For 7 crystals that contain lead, effective hole mass, effective electron mass and band gap were computed with Quantum ESPRESSO at the LDA level and are collected below. Geometry relaxation had been carried out with r2SCAN before these calculations. The formula alone determines the mean atomic mass listed in the table.

```
crystal,structure,mean atomic mass (u),hole mass (mₑ),electron mass (mₑ),band gap (eV)
Pb5Te2SeS2,I4mm,143.43,0.3,1.72,0.6
CsPbI3,cubic perovskite,144.16,0.1,0.16,1.3
CsPbI2Br,P4/mmm,134.76,0.1,0.17,1.3
CsPbIBr2,P4/mmm,125.36,0.1,0.17,1.3
LiPbBO4,I-4,41.28,2.6,0.59,1.4
CsPbBr3,cubic perovskite,115.96,0.2,0.20,1.5
Ti4Pb2O9F2,C2/m,46.34,2.2,1.64,2.3
```

Across the set, band gap spans 0.6 eV (Pb5Te2SeS2) to 2.3 eV (Ti4Pb2O9F2). The data show a tendency for mean atomic mass to be lower where band gap is larger. An exception is CsPbI3, whose band gap of 1.3 eV exceeds that of Pb5Te2SeS2 (0.6 eV), yet whose mean atomic mass (144.16 u) is higher than that of Pb5Te2SeS2 (143.43 u).